Calculations were carried out with SIESTA 5.4.2 at the optB88-vdW level for 15 crystals of two elements. The maximum zone-centre phonon frequency without LO shift and density of states near the Fermi level obtained are listed below.

| crystal | structure | max. phonon at Γ, no LO shift (cm⁻¹) | DOS within 0.2 eV of the Fermi level (states/eV per atom) |
|---|---|---|---|
| Bi3As | Cm | 151.28 | 0.255 |
| AlPt3 | Cu3Au type | 204.79 | 0.729 |
| Ag3Au | Cu3Au type | 166.27 | 0.273 |
| Zr2Ni | I4/mcm | 241.15 | 1.057 |
| MnAu2 | I4/mmm | 183.61 | 0.327 |
| NbN | WC type | 537.23 | 0.117 |
| Si3Sn | P2_1/m | 461.39 | 0.175 |
| RhPb | P6/mmm | 192.94 | 0.410 |
| NiSi2 | fluorite | 307.29 | 0.305 |
| TaB2 | P6/mmm | 795.99 | 0.344 |
| Ag3Sn | Cu3Au type | 147.30 | 0.313 |
| Ba2N | R-3m | 315.82 | 0.599 |
| MnZn | CsCl type | 257.06 | 0.586 |
| HfC | rock salt | 421.20 | 0.140 |
| TaSe2 | CdI2 type | 250.15 | 0.591 |

Within this table, the density of states near the Fermi level shows no recognisable trend with the maximum zone-centre phonon frequency without LO shift. Among the crystals listed, the density of states near the Fermi level is highest for Zr2Ni, at 1.057 states/eV per atom, and lowest for NbN, at 0.117 states/eV per atom.